Calculated values of Poisson's ratio and formation energy for crystals that contain hafnium

The table collects the calculated Poisson's ratio and formation energy of 15 crystals that contain hafnium, obtained with PBEsol as implemented in VASP 6.6.1.

```
crystal              Poisson's ratio  formation energy (eV/atom)
BaSrHf2O6 (Fm-3m)              0.242                       -3.48
HfGeSe (P4/nmm)                0.234                       -1.03
Y4HfTi3O14 (R-3m)              0.273                       -3.52
HfMoN2F2 (P-4m2)               0.342                       -1.61
HfVF6 (Fm-3m)                  0.320                       -3.32
SrHfAl2O6 (P4/mmm)             0.222                       -3.06
HfTa2C3 (I4/mmm)               0.213                       -0.80
HfSi2 (Fddd)                   0.204                       -0.62
HfCd2 (cubic Laves)            0.297                        0.08
HfTiH4 (P4/mmm)                0.392                       -0.59
Ca2HfGeO6 (Fm-3m)              0.301                       -2.89
ZrHf3Si4S4 (I4mm)              0.231                       -1.28
HfSnSe4 (I-4)                  0.270                       -0.57
ZrHfGe2O8 (P2)                 0.365                       -2.58
ZrHfS4 (P2_1/m)                0.287                       -1.58
```

Within this set, the formation energy cannot be inferred from the Poisson's ratio, as no clear trend connects the two. Nearly matching Poisson's ratios (0.297 and 0.301) are found for HfCd2 and Ca2HfGeO6, yet their formation energies of 0.08 eV/atom and -2.89 eV/atom are clearly distinct. The highest Poisson's ratio in the table is found for HfTiH4 (0.392), and the lowest Poisson's ratio for HfSi2 (0.204).